Computed lattice parameter a and density of states near the Fermi level across crystals of space group R3m that contain carbon

This section collects lattice parameter a and density of states near the Fermi level for 8 crystals of space group R3m that contain carbon. The values are results of rev-vdW-DF2 calculations carried out with VASP 6.6.1. The mean atomic mass listed in the table is not a calculated result. It follows directly from the chemical formula.

| crystal | a (Å) | mean atomic mass (u) | DOS within 0.2 eV of the Fermi level (states/eV per atom) |
|---|---|---|---|
| Sn3C2 | 3.509 | 76.0 | 0.20 |
| TaSiC2 | 3.162 | 58.3 | 0.43 |
| Si4Ge3PbC2 | 3.307 | 56.1 | 0.24 |
| GeSnC2 | 3.382 | 53.8 | 0.22 |
| HfSi3SnC3 | 3.122 | 52.2 | 0.30 |
| Si3Ge2SnC2 | 3.165 | 46.5 | 0.24 |
| Si4GeSnC4 | 3.092 | 35.2 | 0.16 |
| Si2GeC2 | 2.895 | 30.6 | 0.23 |

The density of states near the Fermi level ranges from 0.16 states/eV per atom for Si4GeSnC4 to 0.43 states/eV per atom for TaSiC2. No clear connection between the mean atomic mass and the density of states near the Fermi level can be seen in these data. Averaged over the 5 crystals that contain germanium, the density of states near the Fermi level is 0.22 states/eV per atom. For the remaining crystals the average is 0.31 states/eV per atom. Whether each of these crystals can be made is not answered by calculations of this type, and some exist only on paper.